VASP was used to calculate densities of states near the Fermi level at the MVS level for 11 crystals of three elements, and the table reports the values obtained. The crystal structures were relaxed beforehand with r2SCAN. The mean atomic mass follows from the chemical formula and is therefore not an output of the calculations.

```
crystal,structure,mean atomic mass (u),DOS within 0.2 eV of the Fermi level (states/eV per atom)
Mg2Sc6O,Fm-3m,37.1,0.873
AlFeCo2,Heusler,50.2,0.519
Pt2SeO,P4/mmm,121.3,0.513
Cu4PdSn,F-43m,79.9,0.477
Pt2SeS,P4/mmm,125.3,0.463
Ti2AlN,R3m,34.2,0.425
ZrRuSi,P-62m,73.5,0.421
Sr2FeO3,Immm,46.5,0.129
Si3Ge4Pb,R3m,72.7,0.075
Ga3BiP2,P3m1,80.0,0.035
Si3Ge4C,R3m,48.3,0.035
```

ZrRuSi and Si3Ge4Pb have nearly the same mean atomic mass (73.5 u and 72.7 u) but clearly different densities of states near the Fermi level (0.421 states/eV per atom and 0.075 states/eV per atom). The values of mean atomic mass and density of states near the Fermi level in the table are not related in a clear way.